## Computed effective hole mass and mean nearest-neighbour distance, crystals that contain oxygen

Calculated effective hole mass and mean nearest-neighbour distance for 14 crystals that contain oxygen are tabulated here. Method: r2SCAN, program: unnamed code.

\begin{tabular}{lrrr}
\hline
crystal & structure & hole mass (mₑ) & mean nearest-neighbour distance (Å) \\
\hline
Si2GeSnO8 & P2/m & 1.33 & 1.818 \\
HfSi2SnO8 & I-4m2 & 2.26 & 1.705 \\
Na2TaAsO6 & R-3 & 2.17 & 1.947 \\
ScPb2SbO6 & P4/mmm & 0.64 & 2.157 \\
LaTaO4 & Pbca & 0.91 & 2.034 \\
Si3SnO8 & C2/m & 1.34 & 1.801 \\
Ca4BiSbO & I4mm & 0.26 & 2.712 \\
SrZnO2 & Pnma & 1.66 & 2.110 \\
TiSnO3 & cubic perovskite & 0.37 & 2.120 \\
HfSiO4 & Cmmm & 1.73 & 1.844 \\
InMoO4 & Cmmm & 1.46 & 1.978 \\
Li2AlGaO4 & C2/m & 1.17 & 1.970 \\
LuSc3Al2Ga2O12 & R3 & 3.20 & 1.942 \\
WSnO5 & Pmc2\_1 & 4.74 & 1.845 \\
\hline
\end{tabular}

- The mean nearest-neighbour distance spans 1.705 Å (HfSi2SnO8) to 2.712 Å (Ca4BiSbO).
- Where the mean nearest-neighbour distance is larger, the effective hole mass is smaller in most cases.
- The comparison between Na2TaAsO6 and Si2GeSnO8 breaks the pattern. The mean nearest-neighbour distance is 1.947 Å for Na2TaAsO6 and 1.818 Å for Si2GeSnO8, but the effective hole mass of Na2TaAsO6, 2.17 mₑ, is larger than the 1.33 mₑ found for Si2GeSnO8.
- A further exception: LuSc3Al2Ga2O12 has the larger mean nearest-neighbour distance (1.942 Å against 1.801 Å), yet its effective hole mass is larger than that of Si3SnO8 (3.20 mₑ against 1.34 mₑ).
- A similar mean nearest-neighbour distance does not ensure a similar effective hole mass: Li2AlGaO4 and LuSc3Al2Ga2O12 have 1.970 Å and 1.942 Å, yet 1.17 mₑ and 3.20 mₑ.

Caveat: the calculations say nothing on whether all these crystals can be made, and some are paper crystals only.